Computed values for crystals that contain cadmium: minimum direct gaps

Using HSE06 as implemented in the unnamed plane-wave code, the minimum direct gaps were computed for 9 crystals that contain cadmium. The table summarizes these values. The crystal structures were relaxed beforehand with a different method, r2SCAN. While the other quantities were calculated, the mean atomic mass is obtained simply from the formula.

| crystal | minimum direct gap (eV) | mean atomic mass (u) |
|---|---|---|
| Cd3HgTe4 (P3m1) | 0.958 | 131.03 |
| CdO (P4_2/mnm) | 1.128 | 64.20 |
| Cd5TeSe3S (Imm2) | 1.344 | 95.86 |
| CdPb2TeSe2 (Immm) | 1.419 | 135.39 |
| SrCd2O3 (Immm) | 2.035 | 60.07 |
| MgCd2HgS4 (I-42m) | 2.176 | 72.24 |
| CdZnS2 (R3m) | 2.392 | 60.48 |
| Cd2SiSnO6 (R3) | 3.412 | 46.76 |
| CdCN2 (R-3m) | 3.697 | 38.11 |

In this set, CdCN2 stands at the top in minimum direct gap, with 3.697 eV, and Cd3HgTe4 at the bottom, with 0.958 eV. As a rule, though not without exceptions, the crystals whose minimum direct gap is larger are those whose mean atomic mass is lower. The comparison of CdPb2TeSe2 with CdO runs against this pattern. Although CdPb2TeSe2 has a larger minimum direct gap (1.419 eV versus 1.128 eV), its mean atomic mass of 135.39 u is higher than that of CdO (64.20 u).